The table below lists the change in volume per atom, distance to the site's neighbours and density of states near the Fermi level of 6 cerium-doped crystals, calculated with PBEsol in the unnamed code.

```
crystal  crystal structure                      defect  change in volume (%)  mean distance to neighbours (Å)  DOS within 0.4 eV of the Fermi level (states/eV per atom)
Nb                     bcc  Ce-doped, cell of 32 atoms                  0.68                            2.865                                                       1.37
W                      bcc  Ce-doped, cell of 32 atoms                  1.08                            2.756                                                       0.52
WSi2                I4/mmm  Ce-doped, cell of 27 atoms                  4.82                            2.745                                                       0.35
HfN              rock salt  Ce-doped, cell of 32 atoms                  2.09                            2.362                                                       0.34
MoN               P6_3/mmc  Ce-doped, cell of 32 atoms                  2.93                            2.339                                                       0.42
TiN              rock salt  Ce-doped, cell of 32 atoms                  4.49                            2.255                                                       0.41
```

The table shows a tendency for the change in volume per atom to be smaller in crystals whose distance to the site's neighbours is larger. Ce-doped WSi2 and Ce-doped MoN run against this tendency. Ce-doped WSi2 has the larger distance to the site's neighbours of the two (2.745 Å and 2.339 Å), while its change in volume per atom is larger (4.82 % and 2.93 %). With a distance to the site's neighbours of 2.756 Å for Ce-doped W and 2.745 Å for Ce-doped WSi2, the two crystals are almost equal in this respect. Their change in volume per atom, however, is 1.08 % and 4.82 %. With 4.82 %, the change in volume per atom of Ce-doped WSi2 is the largest in the table. That of Ce-doped Nb, 0.68 %, is the smallest.